# Calculated Debye temperature, linear thermal expansion coefficient at 300 K, mean nearest-neighbour distance and elastic constant C12 for crystals of two elements

With PBEsol in VASP 6.6.1, the Debye temperature, linear thermal expansion coefficient at 300 K, mean nearest-neighbour distance and elastic constant C12 were calculated for 19 crystals of two elements. The results are listed in the table.

| crystal | structure | elastic Debye temperature (K) | linear thermal expansion at 300 K (×10⁻⁶/K) | mean nearest-neighbour distance (Å) | C12 (GPa) |
|---|---|---|---|---|---|
| TaC | zinc blende | 367.61 | 2 | 2.0761 | 187.4 |
| PdS | P4_2/mmc | 229.86 | 4 | 2.3098 | 56.4 |
| BAs | zinc blende | 677.30 | 4 | 2.0688 | 72.9 |
| InP | wurtzite | 292.56 | 4 | 2.5427 | 49.0 |
| BSb | zinc blende | 468.61 | 5 | 2.2662 | 63.0 |
| MgS | zinc blende | 352.49 | 5 | 2.4464 | 52.0 |
| HgTe | zinc blende | 136.56 | 6 | 2.8222 | 36.7 |
| V3Si | Pm-3n | 384.53 | 7 | 2.3944 | 189.6 |
| VSi2 | P6_422 | 813.36 | 8 | 2.4713 | 62.1 |
| Pd3Ir | Cu3Au type | 352.01 | 9 | 2.7274 | 208.4 |
| TiSe | WC type | 486.97 | 9 | 2.5709 | 70.8 |
| TaAl2 | P6/mmm | 339.07 | 10 | 2.6427 | 143.1 |
| CuPt | R-3m | 332.55 | 10 | 2.6363 | 163.1 |
| CaSi2 | I4_1/amd | 441.87 | 12 | 2.5482 | 51.5 |
| SnTe | R3m | 226.71 | 19 | 3.1346 | 18.8 |
| NaAg2 | cubic Laves | 252.94 | 19 | 2.9341 | 44.5 |
| BaS3 | P-42_1m | 289.48 | 20 | 2.3581 | 36.7 |
| K2Pt | antifluorite | 136.97 | 28 | 3.2415 | 10.2 |
| Rb2Te | antifluorite | 118.49 | 28 | 3.6539 | 8.6 |

Crystals with a larger linear thermal expansion coefficient at 300 K mostly have a larger mean nearest-neighbour distance as well. This is a tendency, not a strict rule. One exception is BaS3 compared with HgTe: BaS3 has the larger linear thermal expansion coefficient at 300 K of the two (20 ×10⁻⁶/K against 6 ×10⁻⁶/K), yet its mean nearest-neighbour distance is smaller (2.3581 Å against 2.8222 Å). The crystals that contain tellurium number 3. A mean linear thermal expansion coefficient at 300 K of 18 ×10⁻⁶/K is found for them, against 10 ×10⁻⁶/K for the rest.